Crystals of space group P-6m2: calculated formation energy and density

Here we present formation energy and density for 13 crystals of space group P-6m2, all calculated with PBE in Quantum ESPRESSO 7.5.

| crystal | formation energy (eV/atom) | density (g/cm³) |
|---|---|---|
| MgHfHg6 | 0.0127 | 13.129 |
| TiCo6W | -0.1490 | 10.606 |
| TiMoGe2 | -0.2364 | 7.442 |
| Nb2SeS | -0.7667 | 7.365 |
| AlGa3 | 0.0406 | 5.342 |
| Ti2PBr | -0.8380 | 5.011 |
| Y2MgTe4 | -1.0176 | 4.140 |
| AlGaIn2S6 | -0.6019 | 4.016 |
| MgZnAsF | -1.2477 | 3.936 |
| Cs2Zn2Br3Cl3 | -1.4346 | 3.880 |
| Ca3NbAs2C | -0.3721 | 3.862 |
| MgSc2SiO6 | -2.9204 | 3.604 |
| Rb4CuBiBr3 | -1.0436 | 3.229 |

Among these crystals, AlGa3 has the highest formation energy (0.0406 eV/atom) and MgSc2SiO6 the lowest (-2.9204 eV/atom). Crystals with a higher density tend to have a higher formation energy as well.

An exception appears for Y2MgTe4 and Ca3NbAs2C, where Y2MgTe4 has the higher density (4.140 g/cm³ against 3.862 g/cm³) but a lower formation energy (-1.0176 eV/atom against -0.3721 eV/atom). The 4 crystals that contain magnesium have a mean formation energy of -1.2933 eV/atom, compared with -0.6002 eV/atom for the rest.